Computed density of states near the Fermi level, mean nearest-neighbour distance and maximum atomic spin moment of films with (001) faces

Using VASP with PBEsol, the density of states near the Fermi level, mean nearest-neighbour distance and maximum atomic spin moment were calculated for 8 films with (001) faces, and the table below presents them side by side.

\begin{tabular}{lrrrrr}
\hline
crystal & crystal structure & film & DOS within 0.2 eV of the Fermi level (states/eV per atom) & mean nearest-neighbour distance (Å) & max. spin moment of an atom (μB) \\
\hline
MgFeCoO3(001) & – & 13 Å, Co at the surface & 0.7 & 2.101 & 3.6 \\
Co2Si(001) & Pnma & 13.9 Å & 1.0 & 2.282 & 1.1 \\
Co(001) & fcc & 6.9 Å & 1.2 & 2.396 & 1.8 \\
Fe2Ni(001) & Cmcm & 5.1 Å & 1.1 & 2.414 & 2.9 \\
Ni2Cu2Rh(001) & – & 12 Å, Rh at the surface & 1.2 & 2.469 & 0.5 \\
CoCu5(001) & P2/m & 6.2 Å & 0.8 & 2.473 & 1.4 \\
Ni2Pd(001) & C2/c & 8.4 Å & 1.7 & 2.490 & 0.8 \\
CoRh(001) & C2/m & 12.9 Å & 1.6 & 2.497 & 1.9 \\
\hline
\end{tabular}

If we order the crystals by density of states near the Fermi level, we see that those with a higher density of states near the Fermi level mostly also have a larger mean nearest-neighbour distance, though not in every case. A counterexample is provided by Co(001), whose density of states near the Fermi level of 1.2 states/eV per atom is higher than the 0.8 states/eV per atom of CoCu5(001), while its mean nearest-neighbour distance (2.396 Å) is nevertheless smaller than the 2.473 Å of CoCu5(001).